Calculations with r2SCAN in the unnamed plane-wave code gave the minimum direct gap, electron affinity and mean nearest-neighbour distance of 7 films that contain oxygen. These values are collected in the table.

```
crystal        crystal structure    film  minimum direct gap (eV)  electron affinity (eV)  mean nearest-neighbour distance (Å)
HfO2(100)               P4_2/nmc  10.8 Å                      4.4                   1.684                                 2.03
Ba3ZnN2O(110)             P4/mmm   5.7 Å                      1.0                   1.213                                 2.24
TiO2(001)                 rutile  14.6 Å                      2.7                   3.672                                 1.82
Al2O3(11-20)                 R-3   7.2 Å                      4.3                   3.215                                 1.80
ScVO4(101)                I4_1/a   4.4 Å                      3.8                   4.026                                 1.75
CsRbO2(100)                 Imm2   6.3 Å                      1.1                   0.874                                 2.18
CaMoO4(101)               I4_1/a  14.2 Å                      3.9                   2.448                                 1.87
```

Crystals with a larger electron affinity mostly have a smaller mean nearest-neighbour distance. Ba3ZnN2O(110) and CsRbO2(100) break the tendency. With 1.213 eV, the electron affinity of Ba3ZnN2O(110) is larger than the 0.874 eV of CsRbO2(100). Its mean nearest-neighbour distance, 2.24 Å, is larger than the 2.18 Å of CsRbO2(100). For Ba3ZnN2O(110), the mean nearest-neighbour distance is 2.24 Å. No other crystal here reaches that. At the other end stands ScVO4(101), with 1.75 Å.